# Survey of density of states near the Fermi level and work function in films with (110) faces that contain tungsten

Calculations with PBE in CP2K 2026.2 gave the density of states near the Fermi level and work function of the 9 films with (110) faces that contain tungsten shown below. The geometries come from an earlier relaxation with PBEsol.

```
crystal         crystal structure                     film  DOS within 0.2 eV of the Fermi level (states/eV per atom)  work function (eV)
TaWO4(110)                 I4_1md                    4.9 Å                                                       0.37               4.591
Nb2W3Si10(110)                  –  11 Å, Nb at the surface                                                       0.41               3.808
WSi2(110)                  I4/mmm                   11.3 Å                                                       0.46               4.437
Ta2W3Si10(110)                  –  11 Å, Ta at the surface                                                       0.53               3.927
AlWAs(110)                   I4mm                    4.6 Å                                                       0.90               4.121
Mn2Ni5W3(110)                   –   9 Å, Mn at the surface                                                       0.91               4.315
FeW3(110)                   Fm-3m                    8.7 Å                                                       0.97               4.798
Nb2WMo2(110)                 C2/m                    4.2 Å                                                       1.16               4.226
Ni4W(110)                    I4/m                    4.0 Å                                                       1.23               4.419
```

No crystal in the table exceeds the density of states near the Fermi level of Ni4W(110), which is 1.23 states/eV per atom. None falls below that of TaWO4(110), which is 0.37 states/eV per atom. Knowing the work function of a crystal in this table says little about its density of states near the Fermi level. Averaged over the 3 crystals that contain silicon, the density of states near the Fermi level is 0.47 states/eV per atom. The remaining crystals average 0.92 states/eV per atom.